**The bulk modulus and longitudinal speed of sound of crystals of space group C2/m that contain copper**

The bulk modulus and longitudinal speed of sound of 10 crystals of space group C2/m that contain copper were computed with PBEsol. VASP was used for all runs, and the table shows the results.

| crystal | bulk modulus (GPa) | longitudinal speed of sound (km/s) |
|---|---|---|
| Cs2CuAuO2 | 19.85 | 2.2 |
| Ba2Cu2O3 | 51.55 | 3.8 |
| Al5Cu | 94.85 | 6.3 |
| Al3Cu | 99.60 | 6.1 |
| Y2InCu3O6 | 127.88 | 5.6 |
| YIn2Cu3O6 | 129.46 | 5.4 |
| ScInCu2O4 | 139.45 | 5.9 |
| ScGaCu2O4 | 153.60 | 6.4 |
| AlInCu2O4 | 157.55 | 6.2 |
| ScAlCu2O4 | 160.94 | 7.0 |

Of all crystals in the table, ScAlCu2O4 has the highest longitudinal speed of sound and Cs2CuAuO2 the lowest. The longitudinal speed of sound and the bulk modulus tend to rise together. A higher longitudinal speed of sound usually comes with a higher bulk modulus. Compare Al5Cu with YIn2Cu3O6. The longitudinal speed of sound is 6.3 km/s for Al5Cu and 5.4 km/s for YIn2Cu3O6. The bulk modulus is 94.85 GPa for Al5Cu and 129.46 GPa for YIn2Cu3O6, so it is lower for the crystal with the higher longitudinal speed of sound. Only one element differs along ScAlCu2O4 7.0 km/s, ScGaCu2O4 6.4 km/s, ScInCu2O4 5.9 km/s, each time one row further down the group. Each step lowers the longitudinal speed of sound.

These calculations do not show whether all of these crystals can be made. Some exist only on paper.